# Calculated density and mean nearest-neighbour distance for crystals that contain carbon

The table lists the density and mean nearest-neighbour distance of 7 crystals that contain carbon, calculated with SCAN in VASP 6.6.1.

```
crystal            density (g/cm³)  mean nearest-neighbour distance (Å)
CaCN2 (R-3m)                 2.315                                1.533
KCdCO3F (P-6m2)              3.941                                1.758
Ti4InSnC2 (P-6m2)            6.292                                2.338
SnC (zinc blende)            6.723                                2.189
NbC (rock salt)              7.781                                2.237
SrMgC4 (Cmmm)                2.617                                1.645
Hf2CN (C2)                  13.454                                2.262
```

Of all entries, Ti4InSnC2 reaches the largest mean nearest-neighbour distance (2.338 Å) and CaCN2 the smallest (1.533 Å). In most pairs, the crystal with the higher density also has the larger mean nearest-neighbour distance. Compare NbC with Ti4InSnC2: the density is 7.781 g/cm³ against 6.292 g/cm³, while the mean nearest-neighbour distance is 2.237 Å against 2.338 Å, so NbC has the smaller mean nearest-neighbour distance despite the higher density.